Below are 11 crystals that contain ruthenium with their density and mean nearest-neighbour distance. We computed them with PET-OMAD-S, using UPET. The mean atomic mass was not computed. It is taken from each formula.

| crystal | structure | density (g/cm³) | mean atomic mass (u) | mean nearest-neighbour distance (Å) |
|---|---|---|---|---|
| VRuO4 | Cmmm | 6.04 | 36.00 | 1.897 |
| BaRuO3 | P6_3/mmc | 7.18 | 57.28 | 2.157 |
| NiIrRu2Si8 | R3m | 6.50 | 56.48 | 2.394 |
| NiCuRu | Imm2 | 10.49 | 74.44 | 2.521 |
| Ti4Be3Ru | Im-3m | 5.10 | 39.95 | 2.566 |
| AlRu | P3m1 | 7.54 | 64.03 | 2.590 |
| TaCo2Ru | P4/mmm | 13.25 | 99.97 | 2.605 |
| TaRuSb | half-Heusler | 11.68 | 134.59 | 2.652 |
| TaPtRu2 | Heusler | 16.14 | 144.54 | 2.683 |
| RbRuMoAs2 | I-4m2 | 6.36 | 86.47 | 2.704 |
| Pt3Ru | Cu3Au type | 19.57 | 171.58 | 2.741 |

Where the mean atomic mass is higher, the mean nearest-neighbour distance is usually larger too. The trend fails for BaRuO3 and Ti4Be3Ru. BaRuO3 has the higher mean atomic mass of the two, 57.28 u against 39.95 u. Still, its mean nearest-neighbour distance is smaller, at 2.157 Å against 2.566 Å. The mean nearest-neighbour distance is largest for Pt3Ru, with 2.741 Å, and smallest for VRuO4, with 1.897 Å.